**Volume per atom and density of states near the Fermi level of crystals that contain thorium**

The table lists the volume per atom and density of states near the Fermi level of 7 crystals that contain thorium, all calculated with rVV10 in the unnamed code.

| crystal | structure | volume per atom (Å³) | DOS within 0.2 eV of the Fermi level (states/eV per atom) |
|---|---|---|---|
| ThNi2 | P6/mmm | 18.83 | 1.188 |
| ThZn2 | P6/mmm | 22.01 | 1.071 |
| ThCu2 | P6/mmm | 19.92 | 0.763 |
| ThS | rock salt | 24.04 | 0.665 |
| ThAu2 | P6/mmm | 23.59 | 0.638 |
| ThN | rock salt | 17.74 | 0.505 |
| ThC | rock salt | 19.61 | 0.465 |

The density of states near the Fermi level spans from 0.465 states/eV per atom for ThC to 1.188 states/eV per atom for ThNi2. Sorting the crystals by density of states near the Fermi level gives no recognizable pattern in the volume per atom.